The density and volume per atom given here for 15 crystals of space group Cmmm are computed values. They come from CHGNet 0.3.0+D3(BJ) calculations carried out with the chgnet package. The mean atomic mass is not a calculated result. It follows directly from the chemical formula.

| crystal | density (g/cm³) | volume per atom (Å³) | mean atomic mass (u) |
|---|---|---|---|
| SiGeO4 | 5.24 | 8.7 | 27.45 |
| SnSiO4 | 5.84 | 10.0 | 35.13 |
| HfGeO4 | 7.89 | 11.1 | 52.52 |
| ScGaIn2N4 | 7.14 | 11.6 | 50.04 |
| ScNbO4 | 4.64 | 12.0 | 33.64 |
| HfSnO4 | 8.02 | 12.5 | 60.20 |
| La4NiO8 | 6.98 | 13.6 | 57.10 |
| Ta2O5 | 7.49 | 14.0 | 63.13 |
| La4PdO8 | 7.19 | 14.0 | 60.77 |
| La4PtO8 | 7.89 | 14.2 | 67.59 |
| TiCl2F2 | 2.26 | 23.1 | 31.35 |
| TiBr2F2 | 3.25 | 25.1 | 49.13 |
| HfBr2F2 | 4.28 | 29.2 | 75.26 |
| SnBr2F2 | 3.51 | 29.9 | 63.30 |
| Cs4HBr2F | 4.06 | 36.3 | 88.93 |

The volume per atom generally increases with the mean atomic mass. This holds for most, though not necessarily all, of the crystals. The trend does not hold for HfGeO4 and TiCl2F2. HfGeO4 has a higher mean atomic mass than TiCl2F2 (52.52 u and 31.35 u). Its volume per atom of 11.1 Å³ is still smaller than the 23.1 Å³ of TiCl2F2. The mean atomic mass of Ta2O5 (63.13 u) is close to that of SnBr2F2 (63.30 u). The volume per atom, however, is 14.0 Å³ for Ta2O5 and 29.9 Å³ for SnBr2F2. Of all crystals listed, Cs4HBr2F has the largest volume per atom (36.3 Å³). SiGeO4 has the smallest volume per atom (8.7 Å³). 4 crystals in the table contain bromine. Their mean volume per atom is 30.1 Å³. The remaining crystals average 13.2 Å³.